### Band gaps of crystals of three elements

Below are the band gaps of 8 crystals of three elements. The calculations used PBEsol as implemented in CP2K. The geometries used here come from earlier relaxations with PBE. The mean atomic mass is not a calculated result. It follows directly from the formula.

```
crystal,structure,band gap (eV),mean atomic mass (u)
TaNbRu2,P4/mmm,0.000,119
TaWMo,P3m1,0.000,154
TaNb3N4,Pmm2,0.381,64
Al2AsP,C2,1.374,40
Cs3NbO8,I-42m,2.712,52
MgGeO3,R-3,3.451,29
YAlO3,P6_3/mmc,3.454,33
SiGe3O8,C2,3.478,31
```

The mean band gap is 3.274 eV among the 4 crystals that contain oxygen and 0.439 eV among the rest. The mean atomic mass and the band gap tend to move in opposite directions: a higher mean atomic mass usually comes with a smaller band gap. Cs3NbO8 and Al2AsP go against this tendency. Cs3NbO8 has the higher mean atomic mass (52 u against 40 u), yet its band gap is larger: 2.712 eV against 1.374 eV.

PBEsol usually gives band gaps that are smaller than the measured ones.